Band gap, effective hole mass and formation energy for a set of crystals that contain oxygen

For 20 crystals that contain oxygen, the table gives band gap, effective hole mass and formation energy. The values come from PBE calculations that I run in GPAW 26.7.0. I include the mean atomic mass for comparison, but it comes straight from the formula, not from the calculations.

| crystal | structure | band gap (eV) | mean atomic mass (u) | hole mass (mₑ) | formation energy (eV/atom) |
|---|---|---|---|---|---|
| HfCdSi2O7 | C2 | 3.6 | 42 | 2.5 | -2.63 |
| In3BiO6 | R3 | 1.8 | 65 | 2.5 | -1.42 |
| NaTa2Ag3Sb2O12 | R3 | 1.8 | 57 | 2.4 | -1.59 |
| Na2CuAgO4 | Amm2 | 0.3 | 35 | 2.2 | -0.79 |
| HfGeO4 | Pmmm | 1.0 | 53 | 2.1 | -2.42 |
| Al3FeO6 | R3 | 0.8 | 23 | 2.0 | -2.47 |
| KScZr2O6 | Amm2 | 3.4 | 36 | 1.9 | -3.05 |
| Fe2SnPbO6 | R3 | 0.5 | 53 | 1.8 | -1.24 |
| TiSiSn2O8 | Immm | 1.7 | 37 | 1.6 | -2.12 |
| Ni4SiGeO8 | F-43m | 0.8 | 33 | 1.6 | -1.26 |
| BaTiO3 | R3m | 2.6 | 47 | 1.6 | -3.07 |
| LaScO3 | P2/m | 2.8 | 46 | 1.6 | -3.32 |
| Si2GeSnO8 | Amm2 | 1.8 | 31 | 1.5 | -1.94 |
| MgHfZnSiO6 | R3 | 3.9 | 39 | 1.4 | -2.55 |
| AlBiO3 | R3m | 2.6 | 57 | 1.4 | -2.02 |
| Y2ScAlO6 | R-3 | 4.4 | 35 | 1.0 | -3.36 |
| ZrTiGeO6 | P3m1 | 1.6 | 34 | 1.0 | -2.33 |
| Ti2SnPb3O9 | Cm | 2.2 | 65 | 0.7 | -1.98 |
| ZrHfPb2O6 | Amm2 | 2.7 | 78 | 0.6 | -2.49 |
| LiBiO2 | I4_1/amd | 0.5 | 62 | 0.2 | -1.35 |

The effective hole mass tells you little about the band gap here. The two show no clear link in this table. The mean effective hole mass is 1.0 mₑ among the crystals that contain lead (there are 3) and 1.7 mₑ among the others.